The data set covers 7 films that contain copper. For each of them the electron affinity and minimum direct gap were calculated in CP2K with PBE+D3, and the results are listed in the table. The geometries come from an earlier relaxation with PBE and were kept as they were for the present calculations.

| crystal | crystal structure | film | electron affinity (eV) | minimum direct gap (eV) |
|---|---|---|---|---|
| InCuO2(11-20) | R-3m | 5.0 Å | 4.4 | 0.23 |
| CuBiTeSe(010) | Pmc2_1 | 8.7 Å | 4.5 | 0.40 |
| CuBiSeO(100) | P4/nmm | 4.0 Å | 3.6 | 0.48 |
| CuSbS2(010) | Pnma | 9.6 Å | 4.3 | 1.01 |
| CuAgAs2S2(100) | Pmn2_1 | 5.8 Å | 4.0 | 1.07 |
| InCuSe2(110) | I-42d | 4.2 Å | 4.0 | 1.19 |
| LiCuO(110) | I4/mmm | 12.0 Å | 2.4 | 1.62 |

Looking at the minimum direct gap and the electron affinity side by side, one tends to fall as the other rises: a larger minimum direct gap mostly comes with a smaller electron affinity. An example that runs the other way is CuAgAs2S2(100), whose minimum direct gap of 1.07 eV is larger than the 0.48 eV of CuBiSeO(100), while its electron affinity, 4.0 eV, is larger than the 3.6 eV found for CuBiSeO(100). The mean electron affinity is 3.5 eV among the 3 crystals that contain oxygen and 4.2 eV among the rest.